For 8 crystals of space group P-6m2 that contain arsenic, the bulk modulus, shear modulus and formation energy given in the table were obtained from LDA calculations performed with GPAW. The mean atomic mass given in the table follows from the composition alone and does not depend on the calculations.

| crystal | bulk modulus (GPa) | shear modulus (GPa) | formation energy (eV/atom) | mean atomic mass (u) |
|---|---|---|---|---|
| BaNaAs | 33.99 | 14.12 | -0.7480 | 78 |
| BaAgAs | 58.67 | 33.06 | -0.7899 | 107 |
| BaPdAs | 73.81 | 28.36 | -0.9422 | 106 |
| CaLiAs | 49.40 | 31.49 | -0.9634 | 41 |
| BaLiAs | 40.81 | 26.06 | -0.9840 | 73 |
| SrLiAs | 45.13 | 31.13 | -0.9923 | 56 |
| Y4AsPS3 | 75.89 | 34.26 | -1.7258 | 62 |
| Y4As2S3 | 73.97 | 33.50 | -1.7421 | 67 |

Across the table, the bulk modulus generally follows the shear modulus: where the shear modulus is higher, the bulk modulus is usually higher too. Not all pairs follow the trend. For CaLiAs, the shear modulus is higher than for BaPdAs (31.49 GPa against 28.36 GPa), while the bulk modulus of CaLiAs (49.40 GPa) is lower than that of BaPdAs (73.81 GPa). Averaged over the 4 crystals that contain barium, the shear modulus is 25.40 GPa, compared with 32.59 GPa for the others.